### Calculated maximum gap near the Fermi level and maximum atomic spin moment for point defects in crystals that contain fluorine

The table below gives maximum gap near the Fermi level and maximum atomic spin moment for 11 point defects in crystals that contain fluorine, all calculated with PBEsol using VASP 6.6.1.

\begin{tabular}{lrrrr}
\hline
crystal & crystal structure & defect & max. gap near the Fermi level (eV) & max. spin moment of an atom (μB) \\
\hline
Mg3ZnF8 & Cmmm & F vacancy (site 3 of 3), cell of 23 atoms & 3.980 & 0.035 \\
Cs2MgZnF6 & Fm-3m & Li-doped, cell of 40 atoms & 5.670 & 0.058 \\
CsKH2F4 & I422 & Cs vacancy, +1.6\% biaxial strain in the (001) plane, cell of 31 atoms & 6.594 & 0.078 \\
CaPdF6 & R-3 & Lu-doped, cell of 32 atoms & 1.297 & 0.212 \\
ZrHfN2F2 & P-4m2 & Hf vacancy, cell of 23 atoms & 2.026 & 0.310 \\
AlF3 & Cmcm & Ge-doped, cell of 24 atoms & 3.691 & 0.421 \\
PaNa3F8 & I4/mmm & Cd-doped, cell of 24 atoms & 4.810 & 0.506 \\
CuSnF6 & P-1 & Pb-doped, cell of 32 atoms & 1.489 & 0.757 \\
Mg3NiF8 & P2/m & H interstitial, cell of 25 atoms & 0.709 & 1.385 \\
NiF2 & rutile & O interstitial, cell of 25 atoms & 1.001 & 1.601 \\
Mg3FeF8 & Cmmm & F vacancy (site 3 of 3), cell of 23 atoms & 0.913 & 3.566 \\
\hline
\end{tabular}

The largest maximum gap near the Fermi level in the table belongs to the Cs vacancy in CsKH2F4 (6.594 eV), the smallest to the H interstitial in Mg3NiF8 (0.709 eV). Sorting by maximum gap near the Fermi level puts the crystals roughly, but not exactly, in order of falling maximum atomic spin moment. One case against the trend: for Cd-doped PaNa3F8 the maximum gap near the Fermi level is 4.810 eV and the maximum atomic spin moment is 0.506 μB, for Lu-doped CaPdF6 the maximum gap near the Fermi level is 1.297 eV and the maximum atomic spin moment is 0.212 μB. The larger maximum gap near the Fermi level here comes with the larger maximum atomic spin moment. The Cs vacancy in CsKH2F4 and the F vacancy in Mg3ZnF8 likewise do not fit. Of the two, the Cs vacancy in CsKH2F4 has the larger maximum gap near the Fermi level, 6.594 eV as opposed to 3.980 eV, yet I get a maximum atomic spin moment of 0.078 μB for the Cs vacancy in CsKH2F4, which is larger than the 0.035 μB of the F vacancy in Mg3ZnF8.